## Calculated electron affinity and minimum direct gap of films with (001) faces

This table holds electron affinity and minimum direct gap for 8 films with (001) faces. The calculations used HSE06 as implemented in VASP. Geometries were taken from an earlier relaxation with PBE.

```
crystal         crystal structure              film  electron affinity (eV)  minimum direct gap (eV)
PbS(001)                rock salt            12.0 Å                    2.95                     1.95
Ge(001)                   diamond  17.3 Å, H-capped                    3.73                     1.12
Na2InCuP2(001)              P-4m2            14.2 Å                    1.76                     0.80
PbTe(001)               rock salt            19.7 Å                    3.51                     1.55
Ru2Sb2TeS(001)               P2_1            12.0 Å                    4.07                     0.20
RbBH4(001)                  F-43m             7.0 Å                    0.83                     6.69
Ba2TiO4(001)               I4/mmm            20.2 Å                    0.98                     3.27
SnSe(001)               rock salt             6.0 Å                    3.30                     1.14
```

A larger electron affinity tends to go with a smaller minimum direct gap. PbTe(001) and Na2InCuP2(001) break the trend. With 3.51 eV, the electron affinity of PbTe(001) is larger than the 1.76 eV of Na2InCuP2(001). The minimum direct gap of PbTe(001) is larger, though: 1.55 eV against 0.80 eV. Ru2Sb2TeS(001) has the largest electron affinity, at 4.07 eV. RbBH4(001) has the smallest electron affinity, at 0.83 eV.